We calculated the formation energy and density of 13 crystals of two elements. The method was PBE, and the program was CP2K 2026.2. The results fill the table below.

| crystal | structure | formation energy (eV/atom) | density (g/cm³) |
|---|---|---|---|
| GeSn | Imm2 | 0.0774 | 5.2 |
| MgBi2 | P6/mmm | 0.0673 | 7.9 |
| Si3P4 | I-43d | 0.0441 | 2.6 |
| GaSb | Pmmn | 0.0382 | 6.4 |
| SnSb | rock salt | 0.0174 | 6.6 |
| Ta3Al5 | Pmmm | -0.2189 | 8.6 |
| InTe | NiAs type | -0.2865 | 6.4 |
| TaNi3 | I4/mmm | -0.3642 | 12.0 |
| Al4Pt | Ccce | -0.3870 | 5.6 |
| TiAl | Pnma | -0.3941 | 3.8 |
| TiPt | CsCl type | -0.7854 | 12.5 |
| SrCl2 | fluorite | -2.5686 | 3.0 |
| HfO2 | P3_221 | -3.3421 | 4.8 |

The density ranges from 2.6 g/cm³ for Si3P4 up to 12.5 g/cm³ for TiPt. There is no obvious pattern between the formation energy and the density in these data.